Calculated with LDA in CP2K, the maximum shift of a host atom and density of states near the Fermi level of 7 point defects in crystals that contain carbon are collected in the table below.

\begin{tabular}{lrrrr}
\hline
crystal & crystal structure & defect & max. shift of a host atom (Å) & DOS within 0.4 eV of the Fermi level (states/eV per atom) \\
\hline
Si5Ge2SnC4 & Cm & Si vacancy (site 2 of 5), cell of 23 atoms & 1.9 & 0.2 \\
Si4GeC3 & P-4m2 & F interstitial, cell of 33 atoms & 1.6 & 0.2 \\
Ge2Sn3C & P3m1 & Ge interstitial, cell of 25 atoms & 0.7 & 0.2 \\
Si2GeC & P-4m2 & C-on-Si antisite, cell of 32 atoms & 0.3 & 0.2 \\
Si3C & R-3m & Si vacancy (next to 3 C), cell of 31 atoms & 0.2 & 0.2 \\
Si2C & P3m1 & C vacancy (site 2 of 2), cell of 23 atoms & 0.2 & 0.3 \\
Si2GeSnC2 & Cm & Sn-on-Ge antisite, cell of 36 atoms & 0.1 & 0.1 \\
\hline
\end{tabular}

Maximum shift of a host atom and density of states near the Fermi level do not appear to be related in any clear way here.